**Table: band gap and effective hole mass of crystals that contain iodine**

The table lists the band gap and effective hole mass of 10 crystals that contain iodine, calculated with LDA in GPAW 26.7.0. The calculations use geometries relaxed earlier with rev-vdW-DF2.

```
crystal	structure	band gap (eV)	hole mass (mₑ)
Na2ReI6	R-3	0.34	1.91
Sn2SbS2I3	Cmc2_1	0.51	0.78
Ge2IN	Pmn2_1	0.66	0.42
GeSnPI	Pmn2_1	0.82	0.70
Tl2ICl	Amm2	1.47	0.35
CdSnI3Br	Cm	1.54	0.94
SnI2	Pnma	1.74	0.97
SnPbI4	P2/m	1.77	0.65
CdSnIBr3	Cm	1.87	1.11
PbI2	Cmce	2.08	0.79
```

PbI2 shows the largest band gap in the table (2.08 eV). The smallest band gap belongs to Na2ReI6 (0.34 eV). The data give no clear connection between band gap and effective hole mass.

Band gaps calculated with LDA are usually smaller than measured ones.